This table gives minimum direct gaps for 15 crystals that contain nitrogen. The values are not measured. They were calculated with DD-r2SCANH, using VASP. The structures used here are not relaxed with the same method. They were relaxed earlier with HSE06. The column with the mean atomic mass was not calculated. It is obtained from the formula of each crystal.

```
crystal,mean atomic mass (u),minimum direct gap (eV)
BaTaNO2 (P4mm),72.9,3.18
AsNO (I2_12_12_1),35.0,5.99
Al3B3SbP2N3 (P31m),28.3,1.46
Ge3N4 (P6_3/m),39.1,4.39
KN3 (R-3m),20.3,8.05
SbNO (I2_12_12_1),50.6,4.05
LiN3 (R-3m),12.2,7.57
CaTaNO2 (P4mm),53.4,4.18
Si3N4 (P31c),20.0,7.26
PNO (I2_12_12_1),20.3,9.03
ScAlN2 (P4/mmm),25.0,1.79
SrTaNO2 (P4mm),62.9,3.19
NaN3 (R-3m),16.3,8.33
BN (wurtzite),12.4,10.97
CuCSN (P6_3mc),30.4,4.20
```

- When the crystals are compared by minimum direct gap, those with a larger minimum direct gap mostly have a lower mean atomic mass.
- The tendency does not hold for CaTaNO2 and Al3B3SbP2N3. For CaTaNO2, the minimum direct gap is 4.18 eV and the mean atomic mass is 53.4 u. For Al3B3SbP2N3, they are 1.46 eV and 28.3 u. So CaTaNO2 has the larger minimum direct gap but the higher mean atomic mass.
- BN has the largest minimum direct gap, 10.97 eV. Al3B3SbP2N3 has the smallest, 1.46 eV.